The table below collects the bulk modulus, Poisson's ratio, Debye temperature and lattice parameter c of 14 crystals of space group C222 that contain phosphorus, all of which were calculated at the GFN1-xTB level with tblite 0.8.0.

```
crystal       bulk modulus (GPa)  Poisson's ratio  elastic Debye temperature (K)  c (Å)
B6SbAsP4                   152.6           0.1849                         758.66  4.686
Al6P5N                      72.1           0.2841                         486.85  5.422
Al6AsP5                     69.6           0.2765                         453.47  5.559
Al6SbAsP4                   69.1           0.3109                         372.83  5.609
Al5InP6                     69.7           0.2915                         417.07  5.630
Al4GaInP6                   70.7           0.2895                         403.02  5.652
Al4Ga2SbAs4P                65.2           0.3152                         299.00  5.681
Al2Ga4As5P                  61.3           0.2864                         305.83  5.691
AlGa2In2P5                  72.3           0.3029                         337.19  5.729
In6P5N                      66.6           0.3306                         264.11  5.849
In6AsP5                     65.1           0.3383                         249.10  5.990
In3AsP2                     62.4           0.3487                         230.36  6.003
In3As2P                     57.6           0.3677                         197.68  6.042
In6SbAsP4                   61.2           0.3812                         196.88  6.064
```

The bulk modulus spans the range from 57.6 GPa for In3As2P to 152.6 GPa for B6SbAsP4. On the whole, the bulk modulus and the Debye temperature rise together: where the bulk modulus is higher, the Debye temperature is usually higher too. A counterexample is provided by AlGa2In2P5, whose bulk modulus is higher than that of Al6AsP5 (72.3 GPa against 69.6 GPa) while its Debye temperature is lower (337.19 K against 453.47 K). The comparison of In6P5N with Al2Ga4As5P also breaks the pattern: with 66.6 GPa against 61.3 GPa, In6P5N has the higher bulk modulus of the two, while its Debye temperature (264.11 K) is lower than that of Al2Ga4As5P (305.83 K).